The table below lists the formation energy, net spin moment per atom and mean nearest-neighbour distance of 14 crystals that contain lanthanum, all calculated with PBE in the unnamed code.

```
crystal             structure  formation energy (eV/atom)  net moment per atom (μB)  mean nearest-neighbour distance (Å)
LaPr3Mg8                P-4m2                      -0.115                      0.64                                3.260
LaGdGe2Sn2               Pmm2                      -0.519                      1.16                                2.858
LaGd3Pt4Bi4             P-43m                      -1.019                      1.75                                2.945
La3GdPt4Bi4             P-43m                      -1.030                      0.58                                2.979
NaLaRu2O6               Fm-3m                      -1.607                      0.33                                2.124
La2CoSnO6               Fm-3m                      -2.160                      0.29                                2.172
LaCoO3       cubic perovskite                      -2.181                      0.30                                2.076
KLaCr2O6               P4/mmm                      -2.282                      0.40                                2.060
La4NiPdO8                C2/m                      -2.473                      0.11                                2.145
La2GaFeO6                 R-3                      -2.490                      0.50                                2.087
La2AlRuO6                I4/m                      -2.648                      0.10                                2.037
La2NiSiO6                 P-1                      -2.673                      0.20                                1.961
La2ScFeO6               P-6m2                      -2.861                      0.43                                2.083
LaErO3                   P3m1                      -3.318                      0.60                                2.324
```

A quick scan shows that the formation energy ranges from -3.318 eV/atom for LaErO3 up to -0.115 eV/atom for LaPr3Mg8. Next, compare formation energy and mean nearest-neighbour distance. In this table, a higher formation energy usually goes along with a larger mean nearest-neighbour distance. Exceptions do occur, such as LaCoO3 compared with LaErO3. With -2.181 eV/atom against -3.318 eV/atom, LaCoO3 has the higher formation energy, but its mean nearest-neighbour distance (2.076 Å) is smaller than that of LaErO3 (2.324 Å). On average, the formation energy is -2.469 eV/atom for the 10 crystals that contain oxygen and -0.671 eV/atom for the remaining ones.